The table lists outward shift of the neighbours and defect formation energy for 19 calcium vacancies. All values were calculated with PBEsol in VASP.

| crystal | crystal structure | defect | mean outward shift of neighbours (Å) | defect formation energy (eV) |
|---|---|---|---|---|
| CaCuP | P6_3/mmc | Ca vacancy, cell of 23 atoms | -0.02 | 3.58 |
| CaCdO2 | P-4m2 | Ca vacancy, cell of 31 atoms | 0.28 | 9.08 |
| CaPd3O4 | Pm-3n | Ca vacancy, cell of 31 atoms | 0.11 | 6.34 |
| CaIrO3 | Cmcm | Ca vacancy, cell of 29 atoms | 0.08 | 5.95 |
| CaCuO2 | P4/mmm | Ca vacancy, cell of 31 atoms | 0.14 | 7.17 |
| CaPd2 | cubic Laves | Ca vacancy, cell of 23 atoms | -0.06 | 0.29 |
| CaMg4O5 | R-3m | Ca vacancy, cell of 39 atoms | 0.09 | 7.68 |
| Ca3P2O8 | R-3m | Ca vacancy (10-fold site), cell of 51 atoms | 0.10 | 9.17 |
| CaZn2P2 | C2/m | Ca vacancy, +1.5% biaxial strain in the (10-10) plane, cell of 29 atoms | 0.00 | 4.31 |
| CaLi2 | cubic Laves | Ca vacancy, cell of 23 atoms | 0.01 | 0.94 |
| Ca2Pd3Ge | R-3m | Ca vacancy, cell of 23 atoms | -0.05 | 1.66 |
| CaAl2 | cubic Laves | Ca vacancy, cell of 23 atoms | -0.02 | 2.31 |
| Ca6GeSnO2 | Fm-3m | Ca vacancy, cell of 29 atoms | 0.13 | 2.32 |
| Ca2BrN | R-3m | Ca vacancy, cell of 27 atoms | 0.23 | 5.22 |
| CaYPS | Pmmm | Ca vacancy, −1.6% biaxial strain in the (100) plane, cell of 31 atoms | 0.01 | 5.71 |
| Ca3SiO | Imma | Ca vacancy (11-fold site), cell of 29 atoms | 0.09 | 2.23 |
| CaZn2Sb2 | P-3m1 | Ca vacancy, cell of 29 atoms | -0.13 | 2.90 |
| CaHfAs2 | R-3m | Ca vacancy, −0.5% biaxial strain in the (0001) plane, cell of 27 atoms | -0.05 | 4.04 |
| CaCN2 | R-3m | Ca vacancy, −0.5% biaxial strain in the (0001) plane, cell of 31 atoms | 0.24 | 8.10 |

Where the outward shift of the neighbours is larger, the defect formation energy is usually higher as well. Compare the Ca vacancy in Ca6GeSnO2 (outward shift of the neighbours 0.13 Å, defect formation energy 2.32 eV) with the Ca vacancy in CaYPS (outward shift of the neighbours 0.01 Å, defect formation energy 5.71 eV). The Ca vacancy in Ca6GeSnO2 has the larger outward shift of the neighbours, yet the lower defect formation energy. The defects are neutral. Their energies are for atoms exchanged with the pure elements.